Listed below are the formation energy and shear modulus of 8 crystals that contain strontium. All values were obtained from r2SCAN calculations in the unnamed plane-wave code.

| crystal | structure | formation energy (eV/atom) | shear modulus (GPa) |
|---|---|---|---|
| SrHfO3 | cubic perovskite | −3.61 | 106.8 |
| Sr2ZrTiO6 | Amm2 | −3.49 | 72.0 |
| Sr2TiGeO6 | Fm-3m | −2.98 | 126.8 |
| SrWO4 | I4_1/amd | −2.84 | 23.2 |
| SrCaSn2O6 | P4/mmm | −2.39 | 97.1 |
| Sr2LiRuO6 | I4/m | −2.08 | 38.2 |
| BaSrSbCl | P4/mmm | −1.86 | 19.0 |
| Sr2Ca2Bi2O | Imm2 | −1.71 | 27.0 |

- The highest shear modulus in the table is found for Sr2TiGeO6, with 126.8 GPa. The lowest shear modulus is that of BaSrSbCl, with 19.0 GPa.
- A higher formation energy is mostly accompanied by a lower shear modulus in this table.
- Although the formation energy of Sr2LiRuO6 (−2.08 eV/atom) is higher than that of SrWO4 (−2.84 eV/atom), the shear modulus of Sr2LiRuO6 (38.2 GPa) is higher than that of SrWO4 (23.2 GPa).